Calculated minimum optical phonon frequency, lattice parameter c, band gap and maximum zone-centre phonon frequency without LO shift for crystals of space group I-42d that contain selenium

For this comparison I took 6 crystals of space group I-42d that contain selenium and calculated their minimum optical phonon frequency, lattice parameter c, band gap and maximum zone-centre phonon frequency without LO shift with LDA, using CP2K.

| crystal | min. optical phonon at Γ (cm⁻¹) | c (Å) | band gap (eV) | max. phonon at Γ, no LO shift (cm⁻¹) |
|---|---|---|---|---|
| TlAgSe2 | 29 | 12.1432 | 0.00 | 187.79 |
| InAgSe2 | 28 | 11.8121 | 0.00 | 211.39 |
| Zn2TeSe | 63 | 11.6033 | 1.20 | 225.00 |
| InCuSe2 | 58 | 11.5144 | 0.00 | 220.40 |
| Al2GeSe | 84 | 11.4510 | 1.16 | 391.61 |
| AlCuSe2 | 68 | 10.9520 | 0.99 | 366.45 |

I see a general tendency for the maximum zone-centre phonon frequency without LO shift to be lower when the lattice parameter c is larger. It is a tendency, not a law. Zn2TeSe and InCuSe2 break the pattern. With 11.6033 Å, Zn2TeSe has the larger lattice parameter c (against 11.5144 Å for InCuSe2), while its maximum zone-centre phonon frequency without LO shift of 225.00 cm⁻¹ is higher than the 220.40 cm⁻¹ of InCuSe2. If I sort the table by lattice parameter c, TlAgSe2 comes out on top at 12.1432 Å and AlCuSe2 at the bottom at 10.9520 Å.